# Tabulated gap between filled and empty levels and pair interaction energy of point defects in crystals that contain oxygen

This table collects the gap between filled and empty levels and pair interaction energy of 8 point defects in crystals that contain oxygen. Each value was calculated in the unnamed code with HSE06.

```
crystal   crystal structure                                      defect  gap between filled and empty levels (eV)  pair interaction energy, negative for attraction (eV)
LuVO4                I4_1/a  close pair of Se dopants, cell of 24 atoms                                     2.535                                                 -2.585
Y3TaO7                 Cmcm    far pair of La dopants, cell of 44 atoms                                     5.278                                                 -0.030
Si2N2O               Cmc2_1  close pair of Nb dopants, cell of 40 atoms                                     2.033                                                 -0.879
BeO                wurtzite   close pair of P dopants, cell of 32 atoms                                     3.942                                                 -4.804
Mg2GeO4              spinel  close pair of Cd dopants, cell of 56 atoms                                     4.458                                                 -0.082
GaAgO2                 R-3m    far pair of Al dopants, cell of 52 atoms                                     2.164                                                 -0.006
LiC2O2                 C2/m  middle pair of P dopants, cell of 50 atoms                                     3.091                                                 -1.419
Ca2Ta2O7              Fd-3m   close pair of S dopants, cell of 44 atoms                                     2.803                                                 -0.555
```

With -0.006 eV, the pair interaction energy of GaAgO2 (far pair of Al dopants) is the highest in the table. That of BeO (close pair of P dopants), -4.804 eV, is the lowest. The pair interaction energy and the gap between filled and empty levels show no clear relation in this table.